Below are 8 crystals of three elements with their density, minimum direct gap and mean nearest-neighbour distance, as calculated using the unnamed code with r2SCAN+rVV10. Mean atomic mass in the table comes from the chemical formula, not from the calculations.

\begin{tabular}{lrrrrr}
\hline
crystal & structure & mean atomic mass (u) & density (g/cm³) & minimum direct gap (eV) & mean nearest-neighbour distance (Å) \\
\hline
Mg5ZnTe6 & P-31m & 79 & 5.152 & 0.297 & 2.93 \\
Zr3HfSe8 & P-3m1 & 90 & 5.875 & 0.773 & 2.68 \\
Bi2TeSe2 & R-3m & 141 & 7.576 & 0.963 & 2.94 \\
Ge7SnS8 & Cm & 55 & 4.242 & 1.287 & 2.43 \\
Rb3W2Cl9 & P6\_3/mmc & 67 & 4.264 & 1.333 & 2.63 \\
YIn3O6 & R3 & 53 & 6.718 & 2.707 & 2.14 \\
Be4S3O & P-43m & 19 & 2.528 & 2.917 & 1.88 \\
ZnSO4 & F-43m & 27 & 2.280 & 5.238 & 1.54 \\
\hline
\end{tabular}

Of all entries, Bi2TeSe2 has the highest density at 7.576 g/cm³, while ZnSO4 has the lowest at 2.280 g/cm³. Crystals with a larger mean nearest-neighbour distance mostly have a higher density as well, though not in every case. One exception: Mg5ZnTe6 has the larger mean nearest-neighbour distance (2.93 Å against 2.14 Å for YIn3O6), yet its density (5.152 g/cm³) is lower than that of YIn3O6 (6.718 g/cm³).